**Values of Debye temperature and bulk modulus calculated for crystals of space group I4/mmm**

The 20 crystals of space group I4/mmm in the table were treated with PET-OMAD-S in UPET, and their Debye temperature and bulk modulus are given as calculated.

| crystal | elastic Debye temperature (K) | bulk modulus (GPa) |
|---|---|---|
| TiAl4 | 452 | 83.95 |
| NbGe2 | 443 | 138.21 |
| Ba2HfSe4 | 215 | 51.19 |
| Sn5Te4Se | 195 | 46.31 |
| Bi2TeO2 | 236 | 78.32 |
| HfTa2C3 | 501 | 280.82 |
| W2S5O | 342 | 116.57 |
| Pb4CCl4 | 90 | 47.85 |
| NbNi3 | 472 | 211.36 |
| Au3Pt5 | 186 | 231.15 |
| Ta3W2C5 | 473 | 326.72 |
| MoSi2 | 694 | 200.86 |
| AgTe2Se | 196 | 62.43 |
| ZnPb3Se2S2 | 195 | 54.00 |
| TlNi2S2 | 170 | 55.83 |
| TaAl2Ru | 336 | 173.78 |
| Hf2TiC3 | 576 | 231.49 |
| BaFe2As2 | 297 | 76.27 |
| Al2Ru | 575 | 166.60 |
| WGe2 | 450 | 187.05 |

Ordered by Debye temperature, the crystals fall roughly into the same order of bulk modulus. One departure from this trend concerns TiAl4 and Au3Pt5. Although the Debye temperature of TiAl4 is higher (452 K versus 186 K), its bulk modulus is lower (83.95 GPa versus 231.15 GPa). Crystals that contain tantalum, 3 in number, average 260.44 GPa in bulk modulus, while the remainder average 119.97 GPa.